Calculated with RPBE in VASP, the band gap and effective electron mass of 10 crystals that contain hafnium are collected in the table below. Before these calculations, all structures were relaxed using PBE. Mean atomic masses were derived from the formulas, not obtained from the calculations.

```
crystal,structure,band gap (eV),mean atomic mass (u),electron mass (mₑ)
ZrHf2Si4SnO16,Immm,2.171,38.97,0.7
ZrHfSiGeO8,I-4m2,4.662,41.54,0.8
ZrHfGe2O8,I-4m2,4.059,45.25,0.5
Ca2HfSnO6,Amm2,3.132,47.34,0.4
HfGeO4,P-4m2,0.974,52.52,0.2
Hf2SiSnO8,Pmm2,3.447,52.65,0.9
HfZnO3,Cm,2.884,58.37,0.4
ZrHf3O8,C2/c,4.458,62.89,0.9
HfCdO3,Cm,2.155,67.78,0.3
Hf2GeN4,P2_1/m,1.452,69.38,0.4
```

Crystals with a larger band gap mostly have a larger effective electron mass as well, though not in every case. One exception: Ca2HfSnO6 has the larger band gap (3.132 eV against 2.171 eV for ZrHf2Si4SnO16), yet its effective electron mass (0.4 mₑ) is smaller than that of ZrHf2Si4SnO16 (0.7 mₑ). As a rule, RPBE gives band gaps below the measured ones.